Calculated density of states near the Fermi level and maximum atomic spin moment for point defects in crystals that contain sulfur

The table lists the density of states near the Fermi level and maximum atomic spin moment of 17 point defects in crystals that contain sulfur, calculated with PBE+D3(BJ) in GPAW.

| crystal | crystal structure | defect | DOS within 0.4 eV of the Fermi level (states/eV per atom) | max. spin moment of an atom (μB) |
|---|---|---|---|---|
| PtSeS | P-3m1 | V-doped, cell of 24 atoms | 0.269 | 1.477 |
| HfVS4 | C2/m | Hf-on-V antisite, cell of 36 atoms | 0.423 | 1.015 |
| V2TeSeS2 | P3m1 | 25% Sc | 0.542 | 0.860 |
| TiVSe2S2 | P3m1 | 25% Cl | 0.428 | 0.827 |
| VMoTe2S2 | P-6m2 | In-doped, cell of 24 atoms | 0.605 | 0.804 |
| ZrMoS4 | P-6m2 | V-doped, cell of 24 atoms | 0.250 | 0.799 |
| V2W2TeS7 | P3m1 | 14.3% P | 0.549 | 0.739 |
| VWS4 | P-6m2 | P-doped, cell of 24 atoms | 0.403 | 0.706 |
| VWSeS3 | P3m1 | Te-doped, cell of 24 atoms | 0.299 | 0.699 |
| VWSe2S2 | P-6m2 | Br-doped, cell of 24 atoms | 0.359 | 0.690 |
| VMoSe2S2 | P-6m2 | 25% Cl | 0.283 | 0.639 |
| VWTe2S2 | P3m1 | 25% Br | 0.537 | 0.625 |
| VMoS4 | P-6m2 | In-doped, cell of 24 atoms | 0.398 | 0.423 |
| TiVS4 | P-3m1 | Ga-doped, −2.4% biaxial strain in the (0001) plane, cell of 24 atoms | 0.390 | 0.292 |
| Sc2CuSeS3 | P-6m2 | As-doped, cell of 28 atoms | 0.400 | 0.200 |
| TiMoTe2S2 | P-6m2 | 25% Nb | 0.680 | 0.168 |
| TaFeS4 | P-6m2 | Fe vacancy, cell of 23 atoms | 0.477 | 0.000 |

No systematic trend connects the density of states near the Fermi level with the maximum atomic spin moment in the table. The maximum atomic spin moment is largest for V-doped PtSeS (1.477 μB) and smallest for the Fe vacancy in TaFeS4 (0.000 μB).